**Results for crystals that contain phosphorus: estimated Vickers hardness, elastic constant C44 and formation energy**

Using MACE at the MACE-MPA-0 level, I obtained the estimated Vickers hardness, elastic constant C44 and formation energy of 9 crystals that contain phosphorus, as listed below.

| crystal | structure | estimated Vickers hardness (GPa) | C44 (GPa) | formation energy (eV/atom) |
|---|---|---|---|---|
| In6As3P2N | P3m1 | 3 | 21.7 | −0.101 |
| InBP2 | R3m | 3 | 23.9 | 0.160 |
| In4Sb3P | P-43m | 3 | 25.8 | −0.128 |
| Al3SbAsP | P3m1 | 5 | 28.6 | −0.367 |
| In4SbP3 | P-43m | 4 | 31.5 | −0.166 |
| GaIn2Sb2P | I-4m2 | 3 | 31.6 | −0.151 |
| AlGaPN | R3m | 6 | 39.6 | −0.458 |
| AlIn5P6 | P-4m2 | 5 | 42.8 | −0.288 |
| Al4AsP3 | I-42m | 7 | 60.1 | −0.596 |

Crystals with a higher formation energy mostly have a lower estimated Vickers hardness. The 6 crystals that contain indium have a mean formation energy of −0.112 eV/atom. For the others the mean is −0.474 eV/atom. In this table InBP2 has the highest formation energy, 0.160 eV/atom, and Al4AsP3 the lowest, −0.596 eV/atom.